# Calculated elastic constant C11, shear modulus, elastic constant C12 and volume per atom for crystals of two elements

In this section we compare 8 crystals of two elements. With PET-OMAD-S in UPET 0.3.1, we calculate their elastic constant C11, shear modulus, elastic constant C12 and volume per atom, which the table lists.

```
crystal	structure	C11 (GPa)	shear modulus (GPa)	C12 (GPa)	volume per atom (Å³)
SiC7	P3m1	771.92	326.00	161.18	6.741
AuPd4	R-3m	249.38	37.08	160.24	15.015
Ta2S5	I4/mmm	125.48	21.98	81.24	33.262
GeS	R3m	109.69	31.39	28.87	19.494
Sc3In	Cu3Au type	94.10	39.78	40.80	22.131
NiCu	P4/mmm	314.62	67.35	92.98	10.758
InAs	zinc blende	76.65	26.31	42.99	28.272
SrSi2	I4_1/amd	84.50	37.87	32.37	22.023
```

Of all the crystals here, SiC7 shows the highest shear modulus, at 326.00 GPa, while Ta2S5 shows the lowest shear modulus, at 21.98 GPa. Most crystals follow one pattern here: the larger the volume per atom, the lower the shear modulus. The trend breaks for Sc3In and AuPd4. Although the volume per atom of Sc3In is larger (22.131 Å³, compared with 15.015 Å³ for AuPd4), the shear modulus of Sc3In is higher (39.78 GPa, compared with 37.08 GPa).